# Calculated values of density and lattice parameter a for crystals of space group Fd-3m that contain oxygen

For 21 crystals of space group Fd-3m that contain oxygen I calculated the density and lattice parameter a with SevenNet-l3i5, running the calculations in SevenNet. The results are in the table that follows. Unlike the other columns, the mean atomic mass follows from the formula alone.

| crystal | mean atomic mass (u) | density (g/cm³) | a (Å) |
|---|---|---|---|
| Mn2Sb2O7 | 42.31 | 5.99 | 10.1065 |
| Ru3O4 | 52.46 | 7.49 | 8.6672 |
| Sc2Zr2O7 | 34.94 | 4.66 | 10.3074 |
| Cd2Os2O7 | 65.21 | 8.69 | 10.3104 |
| Y2Hf2O7 | 58.80 | 7.37 | 10.5240 |
| Rh2Bi2O7 | 66.89 | 8.69 | 10.3978 |
| Cd2Re2O7 | 64.48 | 8.42 | 10.3802 |
| Sn2Bi2O7 | 69.76 | 8.22 | 10.7427 |
| SiO2 | 20.03 | 1.92 | 7.4592 |
| Sc2Hf2O7 | 50.81 | 6.93 | 10.2319 |
| Y2Mn2O7 | 36.33 | 5.22 | 10.0557 |
| CuO2 | 31.85 | 4.55 | 8.2337 |
| Sc2Ti2O7 | 27.06 | 4.10 | 9.8809 |
| La2Zr2O7 | 52.02 | 5.88 | 10.8924 |
| Os2Bi2O7 | 82.76 | 10.59 | 10.4542 |
| Co3O4 | 34.40 | 5.91 | 8.1495 |
| Sc2Si2O7 | 23.46 | 4.16 | 9.3723 |
| Ru2Bi2O7 | 66.55 | 8.65 | 10.3976 |
| La2Mn2O7 | 45.43 | 5.91 | 10.3935 |
| Ni3O4 | 34.30 | 5.83 | 8.1786 |
| GeO2 | 34.88 | 2.72 | 7.9948 |

I find the highest density for Os2Bi2O7, 10.59 g/cm³, and the lowest for SiO2, 1.92 g/cm³. As a tendency, the mean atomic mass and the density rise together in this table.

Compare Sn2Bi2O7 with Cd2Os2O7. Although Sn2Bi2O7 has the higher mean atomic mass, 69.76 u against 65.21 u, its density of 8.22 g/cm³ is lower than that of Cd2Os2O7, 8.69 g/cm³. Although the atoms of Sn2Bi2O7 are heavier than those of Cd2Os2O7, Sn2Bi2O7 is less dense. This follows from its larger volume per atom: 14.09 Å³, compared with 12.45 Å³. The same kind of exception occurs with Y2Mn2O7 and Co3O4. Although Y2Mn2O7 has a higher mean atomic mass (36.33 u, versus 34.40 u for Co3O4), its density is lower, namely 5.22 g/cm³ versus 5.91 g/cm³. Compared with Co3O4, Y2Mn2O7 has the heavier atoms and still the lower density, because its volume per atom of 11.55 Å³ exceeds the 9.67 Å³ of Co3O4. For Sc2Ti2O7 4.10 g/cm³, Sc2Zr2O7 4.66 g/cm³, Sc2Hf2O7 6.93 g/cm³, where one element is replaced by the next heavier member of its group, the density goes up every time. Averaged over the 4 crystals that contain bismuth, the density is 9.04 g/cm³, compared with 5.63 g/cm³ for the remaining crystals.